## Table of band gap and electron affinity: films with (100) faces that contain oxygen

Calculated with optB88-vdW in SIESTA 5.4.2, the band gap and electron affinity of 9 films with (100) faces that contain oxygen are collected in the table below. The geometries used here were relaxed with PBEsol in an earlier step.

```
crystal         crystal structure    film  band gap (eV)  electron affinity (eV)
BaZnSO(100)                  Cmcm   5.9 Å           2.25                     2.1
Sr2ZrHfO6(100)               I4/m   8.6 Å           3.74                     2.1
SrZrO3(100)                  Pnma  11.6 Å           3.58                     2.3
Hf2N2O(100)                  C2/m  11.1 Å           1.78                     3.0
ZrO2(100)                  Pca2_1   5.3 Å           3.69                     3.6
LaNbSi2O8(100)              I-4m2   6.9 Å           2.52                     4.8
Ga2O3(100)                   C2/m   6.0 Å           2.18                     5.1
GeSnO4(100)               P-42_1m   6.9 Å           1.72                     6.5
HfGeO4(100)                  Cmmm   9.8 Å           0.62                     7.2
```

At 3.74 eV, the band gap of Sr2ZrHfO6(100) is the largest in the set, and at 0.62 eV, that of HfGeO4(100) is the smallest. As the band gap increases, the electron affinity mostly decreases. Compare ZrO2(100) with BaZnSO(100): the band gap is 3.69 eV against 2.25 eV, while the electron affinity is 3.6 eV against 2.1 eV, so ZrO2(100) has the larger electron affinity despite the larger band gap. The 3 crystals that contain zirconium have a mean band gap of 3.67 eV, the others one of 1.84 eV.